## Band gaps of crystals that contain silicon

We ran HSE06@PBE calculations in GPAW for 9 crystals that contain silicon. The table shows the resulting band gaps. The structures were relaxed beforehand with PBE. The mean atomic mass was not computed. It is taken from each formula.

```json
[
  {"crystal": "Hf4Si2GeSnO16", "structure": "P-4m2", "mean atomic mass (u)": 50.7, "band gap (eV)": 5.343},
  {"crystal": "ZrHf2SiO8", "structure": "Cm", "mean atomic mass (u)": 50.4, "band gap (eV)": 5.531},
  {"crystal": "Si5Ge3", "structure": "Pm", "mean atomic mass (u)": 44.8, "band gap (eV)": 0.977},
  {"crystal": "Si3GeN4O2", "structure": "P1", "mean atomic mass (u)": 24.5, "band gap (eV)": 5.630},
  {"crystal": "Hf2SiSnO8", "structure": "Pmm2", "mean atomic mass (u)": 52.6, "band gap (eV)": 5.177},
  {"crystal": "Si3SnC4", "structure": "P3m1", "mean atomic mass (u)": 31.4, "band gap (eV)": 1.971},
  {"crystal": "Si2GePb3C6", "structure": "P31m", "mean atomic mass (u)": 68.5, "band gap (eV)": 1.260},
  {"crystal": "Si5GeSnC5", "structure": "P3", "mean atomic mass (u)": 32.7, "band gap (eV)": 2.600},
  {"crystal": "HfSiO4", "structure": "P2_1/c", "mean atomic mass (u)": 45.1, "band gap (eV)": 4.942}
]
```

We see no clear link between the band gap and the mean atomic mass here. Si3GeN4O2 has the largest band gap, at 5.630 eV. Si5Ge3 has the smallest band gap, at 0.977 eV.